Crystals of space group I4mm that contain molybdenum: formation energy, mean nearest-neighbour distance and density

Here are 8 crystals of space group I4mm that contain molybdenum with their formation energy, mean nearest-neighbour distance and density. These values come from PET-OMat-S calculations run in UPET. The mean atomic mass isn't a calculated result. It follows directly from the chemical formula.

```
crystal     mean atomic mass (u)  formation energy (eV/atom)  mean nearest-neighbour distance (Å)  density (g/cm³)
NbWMo                        124                       -0.08                               2.7620             12.4
W3MoSi4Ge4                    88                       -0.14                               2.6466             10.0
WMo3Si4Ge4                    73                       -0.23                               2.6414              8.4
MoSiGe                        66                       -0.27                               2.6385              7.5
HfMoS5                        62                       -0.45                               2.2915              3.0
Hf2Ti2MoN5                    62                       -1.47                               2.1544              9.6
Nb3MoCN2                      59                       -0.64                               2.1421              8.1
Ti2MoCN2                      39                       -1.02                               2.0947              6.4
```

The highest formation energy in the table belongs to NbWMo (-0.08 eV/atom). The lowest belongs to Hf2Ti2MoN5 (-1.47 eV/atom). Looking down the columns, crystals with a larger mean nearest-neighbour distance usually also show a higher formation energy. Hf2Ti2MoN5 and Nb3MoCN2 go against the trend. The mean nearest-neighbour distance is larger for Hf2Ti2MoN5 (2.1544 Å versus 2.1421 Å), but the formation energy of Hf2Ti2MoN5 (-1.47 eV/atom) is lower than that of Nb3MoCN2 (-0.64 eV/atom). The 3 crystals that contain nitrogen have a mean formation energy of -1.04 eV/atom, and the rest have a mean of -0.23 eV/atom. Compare Hf2Ti2MoN5 and Nb3MoCN2. Their mean nearest-neighbour distance is almost equal, 2.1544 Å and 2.1421 Å, while the formation energy is -1.47 eV/atom for Hf2Ti2MoN5 and -0.64 eV/atom for Nb3MoCN2.